Calculated minimum optical phonon frequency and phonon-limited resistivity at 300 K of crystals that contain carbon

Here we compare 17 crystals that contain carbon in terms of their minimum optical phonon frequency and phonon-limited resistivity at 300 K. The values were computed with r2SCAN, using the unnamed plane-wave code.

| crystal | structure | min. optical phonon at Γ (cm⁻¹) | resistivity from phonons at 300 K (μΩ cm) |
|---|---|---|---|
| Ti3GeC2 | P6_3/mmc | 84.40 | 16.9 |
| TaNbCN | P3m1 | 102.56 | 45.9 |
| Ti2SnC | P6_3/mmc | 70.54 | 14.1 |
| ZrTa2C3 | P-3m1 | 96.22 | 20.9 |
| Hf2TiC3 | I4/mmm | 136.45 | 21.2 |
| TiWC2 | P-6m2 | 255.77 | 76.1 |
| Ti3InC | Pm-3m | 171.34 | 43.9 |
| Ti2TaC2N | P-3m1 | 145.99 | 17.9 |
| Ta2MoCN2 | Amm2 | 177.34 | 15.6 |
| ZrNbC2 | R-3m | 161.97 | 23.0 |
| ZrTiC2 | R-3m | 211.86 | 16.5 |
| Ti3CdC | Pm-3m | 162.49 | 33.7 |
| TaWC | P3m1 | 137.76 | 12.0 |
| TaSiC2 | R-3m | 152.10 | 20.4 |
| HfTiC2 | R-3m | 194.28 | 13.9 |
| V2CN | P-6m2 | 301.76 | 15.2 |
| ZrHfAsC | P3m1 | 143.40 | 110.5 |

The phonon-limited resistivity at 300 K spans a range from 12.0 μΩ cm for TaWC to 110.5 μΩ cm for ZrHfAsC. In this table, the phonon-limited resistivity at 300 K and the minimum optical phonon frequency show no clear relation to each other.